## Calculated lattice parameter a, minimum optical phonon frequency, formation energy and band gap of crystals of space group P-4m2 that contain tellurium

The following data cover 6 crystals of space group P-4m2 that contain tellurium. For each crystal they give the lattice parameter a, minimum optical phonon frequency, formation energy and band gap, calculated with LDA in CP2K.

```
crystal   a (Å)  min. optical phonon at Γ (cm⁻¹)  formation energy (eV/atom)  band gap (eV)
ZnCdTe2   4.395                            43.52                       -0.39           0.91
Hg4Te3Se  4.521                            16.38                       -0.15           0.00
HgZnTe2   4.409                            32.01                       -0.27           0.22
ZnSnTe2   4.387                            26.79                       -0.08           0.00
MnFeTe2   3.592                            88.72                        0.02           0.00
ZnPbTe2   4.441                            28.84                       -0.17           0.00
```

At 0.02 eV/atom, the formation energy of MnFeTe2 is the highest in the set. At -0.39 eV/atom, that of ZnCdTe2 is the lowest. Crystals with a larger band gap tend to have a lower formation energy.